**Crystals that contain phosphorus, with calculated band gaps**

Listed below are 7 crystals that contain phosphorus with their band gaps, as calculated with TASK in GPAW. Before these calculations, all structures had been relaxed using r2SCAN. The mean atomic mass came from the formula alone and needed no calculation.

\begin{tabular}{lrr}
\hline
crystal & band gap (eV) & mean atomic mass (u) \\
\hline
In8P7N (P3m1) & 0.6 & 71.84 \\
Zn2SiGeP4 (I-4) & 1.7 & 44.42 \\
P3N5 (Imm2) & 3.8 & 20.37 \\
SrP2C (R-3m) & 1.6 & 40.39 \\
In2AsP (P3m1) & 1.1 & 83.88 \\
Na4P3C4N (Fmm2) & 3.2 & 20.58 \\
AlP (P4\_2/mnm) & 2.8 & 28.98 \\
\hline
\end{tabular}

The crystals with the higher mean atomic mass generally had the smaller band gap. Not every crystal followed this tendency. Zn2SiGeP4, with a mean atomic mass of 44.42 u, had a higher mean atomic mass than SrP2C (40.39 u), yet its band gap of 1.7 eV was larger than the 1.6 eV of SrP2C. The band gap ranged from 0.6 eV for In8P7N to 3.8 eV for P3N5.